For 9 crystals of space group C2/m, the band gaps given below were obtained from HSE06 calculations carried out in Quantum ESPRESSO 7.5. Prior to these calculations, all structures were relaxed with PBEsol. Of the quantities in the table, the mean atomic mass alone is fixed by the formula and is not a calculated result.

| crystal | band gap (eV) | mean atomic mass (u) |
|---|---|---|
| La2YAu3O6 | 3.63 | 87.80 |
| Ba4Sr2H3N3 | 2.57 | 64.13 |
| La2YCu3O6 | 3.98 | 54.45 |
| ZrW2O8 | 4.44 | 53.35 |
| K2BrCl | 5.84 | 48.39 |
| Rb2K3Cl5 | 6.39 | 46.55 |
| ZrMo2O8 | 4.12 | 37.37 |
| Y2Si2O7 | 6.55 | 31.45 |
| LiNbO3 | 4.50 | 29.57 |

Y2Si2O7 and Ba4Sr2H3N3 mark the two ends of the band gap range, at 6.55 eV and 2.57 eV respectively. Band gap and mean atomic mass are negatively correlated in this set: crystals whose band gap is larger mostly have a lower mean atomic mass.

K2BrCl and ZrMo2O8 run counter to this tendency. With 5.84 eV, K2BrCl has a larger band gap than ZrMo2O8 with 4.12 eV, but a higher mean atomic mass: 48.39 u compared with 37.37 u. A similar band gap does not imply a similar mean atomic mass: ZrW2O8 and LiNbO3 agree closely in band gap (4.44 eV and 4.50 eV), yet their mean atomic masses are 53.35 u and 29.57 u.

Whether each of these crystals can actually be made is not established by such calculations. Some are known only on paper.